The table lists 16 single layers that contain sulfur. For each, it gives the minimum direct gap and energy above the bulk. All values were calculated with r2SCAN+rVV10 in VASP.

| crystal | minimum direct gap (eV) | energy above the bulk (J/m²) |
|---|---|---|
| PdS2 | 1.877 | 0.428 |
| ScGe2SbS5 | 0.933 | 0.368 |
| Mo2SeS3 | 1.739 | 0.360 |
| Pt2Se3S | 1.830 | 0.353 |
| GeSnS3 | 2.228 | 0.313 |
| GeSb2Te2S2 | 1.029 | 0.309 |
| Hf2TiS6 | 1.419 | 0.304 |
| BiSbTe2S | 1.306 | 0.298 |
| Bi4Sb2Te8S | 1.243 | 0.289 |
| ZrS2 | 2.025 | 0.287 |
| Bi2Se2S | 1.518 | 0.285 |
| GeSn2Se3S3 | 0.879 | 0.275 |
| TiSn2Se2S4 | 0.917 | 0.271 |
| SnSeS | 1.737 | 0.267 |
| GaInS2 | 2.568 | 0.249 |
| MgSnP2S6 | 2.643 | 0.233 |

PdS2 has the highest energy above the bulk in the table, at 0.428 J/m². MgSnP2S6 has the lowest, at 0.233 J/m². In this set, the minimum direct gap does not follow the energy above the bulk in any clear way.